Calculated density and mean nearest-neighbour distance for crystals that contain lutetium

Here you find calculated density and mean nearest-neighbour distance for 10 crystals that contain lutetium. The method is SevenNet-0+D3(BJ), and the program is SevenNet. The mean atomic mass is not a calculated result. It follows from the formula.

```
crystal            density (g/cm³)  mean nearest-neighbour distance (Å)  mean atomic mass (u)
LuTlAsCl (R3m)               7.417                                2.833                122.43
LaLuO3 (I4/mcm)              8.381                                2.214                 72.38
LuYO3 (R-3c)                 7.489                                2.178                 62.37
Lu2AlGaO6 (Cm)               7.511                                1.957                 54.26
LiLuO2 (I4_1/amd)            7.776                                2.185                 53.48
LuAlO3 (R3c)                 8.254                                1.937                 49.99
LaLuAl2O6 (Imm2)             7.380                                1.973                 46.38
LaLuAl2O6 (Pm)               6.386                                1.952                 46.38
LaLuAl2O6 (Pmma)             7.401                                1.974                 46.38
LiLuF4 (I4_1/a)              6.233                                1.951                 42.98
```

As a rule, a higher mean atomic mass comes with a higher density. There may be exceptions. The trend is not strict. For LuTlAsCl the mean atomic mass is 122.43 u, for LuAlO3 it is 49.99 u. So LuTlAsCl has the higher mean atomic mass. But the density of LuTlAsCl (7.417 g/cm³) is lower than that of LuAlO3 (8.254 g/cm³). Density is the mean atomic mass over the volume per atom. For LuTlAsCl the volume per atom is 27.4 Å³. For LuAlO3 it is 10.1 Å³. The extra room makes LuTlAsCl less dense, although its atoms are heavier. Likewise, LuYO3 does not follow the trend when set against LiLuO2. Its mean atomic mass is higher (62.37 u versus 53.48 u). But its density is lower (7.489 g/cm³ versus 7.776 g/cm³). LuYO3 is less dense than LiLuO2 because its atoms take up more room (13.8 Å³ against 11.4 Å³). This outweighs their higher mass. Density is mean atomic mass divided by volume per atom. Of all crystals in the table, LaLuO3 has the highest density (8.381 g/cm³). LiLuF4 has the lowest density (6.233 g/cm³). These calculations do not show whether all of these crystals can be made. Some exist only on paper.